We compute the minimum optical phonon frequency, band gap and lattice parameter a of 6 crystals of space group Cc with LDA, using the unnamed code, and collect the results in the table below.

| crystal | min. optical phonon at Γ (cm⁻¹) | band gap (eV) | a (Å) |
|---|---|---|---|
| Ga2BP3 | 100 | 0.95 | 6.212 |
| AlGa2P3 | 82 | 1.42 | 6.622 |
| Ga2InP3 | 66 | 1.33 | 6.772 |
| CaSeS | 68 | 0.68 | 8.896 |
| SrSeS | 68 | 0.75 | 9.046 |
| BaSeS | 57 | 0.88 | 9.205 |

A larger lattice parameter a mostly goes with a lower minimum optical phonon frequency in this set. SrSeS and Ga2InP3 illustrate a departure: the lattice parameter a is 9.046 Å for SrSeS and 6.772 Å for Ga2InP3, but the minimum optical phonon frequency of SrSeS (68 cm⁻¹) is higher than that of Ga2InP3 (66 cm⁻¹).

The 3 crystals that contain selenium have a mean lattice parameter a of 9.049 Å, and the remaining ones a mean lattice parameter a of 6.535 Å. Of all entries, BaSeS shows the largest lattice parameter a, at 9.205 Å, while Ga2BP3 shows the smallest lattice parameter a, at 6.212 Å.